The table below lists the effective hole mass, effective electron mass and mean nearest-neighbour distance of 9 crystals that contain indium, calculated with PBE in VASP 6.6.1.

```
crystal                hole mass (mₑ)  electron mass (mₑ)  mean nearest-neighbour distance (Å)
Ga2InB3N6 (P3m1)                 0.97                 0.5                                 1.69
Ga2InBiO6 (R-3)                  2.15                 0.7                                 2.05
Ga2InBiO6 (R3)                   2.18                 0.6                                 2.05
ScIn3N4 (Cm)                     0.30                 0.1                                 2.15
Hf2Ga2InN5 (R-3m)                0.47                 0.4                                 2.23
Y2Sc4InN7 (R3m)                  0.65                 0.3                                 2.32
AlGaIn4AsP5 (Cm)                 0.14                 0.1                                 2.50
GaInCdSe4 (I-4)                  0.29                 0.1                                 2.52
LiInTeSe (I2_12_12_1)            0.39                 0.2                                 2.65
```

Crystals with a larger effective hole mass tend to have a smaller mean nearest-neighbour distance. Compare Y2Sc4InN7 and ScIn3N4: the effective hole mass is 0.65 mₑ for Y2Sc4InN7 and 0.30 mₑ for ScIn3N4, so Y2Sc4InN7 has the larger effective hole mass. Its mean nearest-neighbour distance, however, is larger: 2.32 Å against 2.15 Å. At one end of the mean nearest-neighbour distance range stands LiInTeSe with 2.65 Å. At the other end stands Ga2InB3N6 with 1.69 Å.